For 14 crystals that contain silicon we calculated maximum zone-centre phonon frequency without LO shift, volume per atom and minimum optical phonon frequency with vdW-DF-cx, using SIESTA, and collected the results in the table.

```
crystal                max. phonon at Γ, no LO shift (cm⁻¹)  volume per atom (Å³)  min. optical phonon at Γ (cm⁻¹)
SiSn3O8 (R-3)                                         698.6                10.463                            76.11
HfSiO4 (I4_1/amd)                                    1013.4                10.816                           114.52
NiRuSi2 (P2_1)                                        439.7                12.200                           142.22
CoSi2 (fluorite)                                      352.1                12.807                           342.68
MgIr2Si (Heusler)                                     385.0                13.518                           156.22
CaSiF6 (Fm-3m)                                        707.6                15.599                           -88.73
HfNiSi (half-Heusler)                                 310.9                15.856                           244.61
HfPtSi (half-Heusler)                                 274.1                18.594                           185.85
AlSiPbH (P3m1)                                       1301.9                18.626                           -26.42
LaFeSi (P4/nmm)                                       391.1                19.288                            93.57
Si7Ge (P-4m2)                                         507.1                20.953                            96.48
Si7Sn (P-4m2)                                         489.8                22.212                            67.13
SiPbAs2 (I-42d)                                       402.0                25.040                            43.89
In2Si (antifluorite)                                  184.6                25.404                           105.36
```

The highest maximum zone-centre phonon frequency without LO shift in the table belongs to AlSiPbH, at 1301.9 cm⁻¹. At the other end is In2Si, with 184.6 cm⁻¹. There is a tendency for the minimum optical phonon frequency to be lower in crystals whose maximum zone-centre phonon frequency without LO shift is higher. The tendency does not hold for HfSiO4 and SiPbAs2. The maximum zone-centre phonon frequency without LO shift of HfSiO4 is higher, at 1013.4 cm⁻¹ against 402.0 cm⁻¹, but its minimum optical phonon frequency is higher: 114.52 cm⁻¹ against 43.89 cm⁻¹. One point on the frequencies listed: a negative number marks an imaginary frequency, and that means the crystal is not stable in the structure shown.